We calculated the mean nearest-neighbour distance, density and minimum direct gap of 10 crystals that contain cadmium with PBE+D3(BJ), using GPAW 26.7.0, and list them in the following table.

```json
[
  {"crystal": "CdSe", "structure": "zinc blende", "mean nearest-neighbour distance (Å)": 2.643, "density (g/cm³)": 5.6, "minimum direct gap (eV)": 0.6},
  {"crystal": "CdS", "structure": "NiAs type", "mean nearest-neighbour distance (Å)": 2.723, "density (g/cm³)": 5.9, "minimum direct gap (eV)": 0.7},
  {"crystal": "ZnCdSe2", "structure": "R3m", "mean nearest-neighbour distance (Å)": 2.498, "density (g/cm³)": 5.5, "minimum direct gap (eV)": 0.7},
  {"crystal": "ZnCd3Se4", "structure": "P-43m", "mean nearest-neighbour distance (Å)": 2.532, "density (g/cm³)": 5.6, "minimum direct gap (eV)": 0.7},
  {"crystal": "ZnCdSe2", "structure": "P3m1", "mean nearest-neighbour distance (Å)": 2.500, "density (g/cm³)": 5.5, "minimum direct gap (eV)": 0.7},
  {"crystal": "ZnCd3Te4", "structure": "P-43m", "mean nearest-neighbour distance (Å)": 2.711, "density (g/cm³)": 5.8, "minimum direct gap (eV)": 0.9},
  {"crystal": "CdS", "structure": "zinc blende", "mean nearest-neighbour distance (Å)": 2.530, "density (g/cm³)": 4.8, "minimum direct gap (eV)": 1.1},
  {"crystal": "MgCd3S4", "structure": "Amm2", "mean nearest-neighbour distance (Å)": 2.484, "density (g/cm³)": 4.2, "minimum direct gap (eV)": 1.5},
  {"crystal": "CdCl2", "structure": "P4_2/nmc", "mean nearest-neighbour distance (Å)": 2.518, "density (g/cm³)": 4.0, "minimum direct gap (eV)": 2.7},
  {"crystal": "CsCdBr3", "structure": "P6_3/mmc", "mean nearest-neighbour distance (Å)": 3.004, "density (g/cm³)": 4.7, "minimum direct gap (eV)": 2.9}
]
```

A larger minimum direct gap mostly goes with a lower density, though not in every case. Compared with CdSe, CdS (NiAs type) has a larger minimum direct gap (0.7 eV versus 0.6 eV) and yet a higher density (5.9 g/cm³ versus 5.6 g/cm³). The largest minimum direct gap in the table belongs to CsCdBr3 (2.9 eV), the smallest minimum direct gap to CdSe (0.6 eV).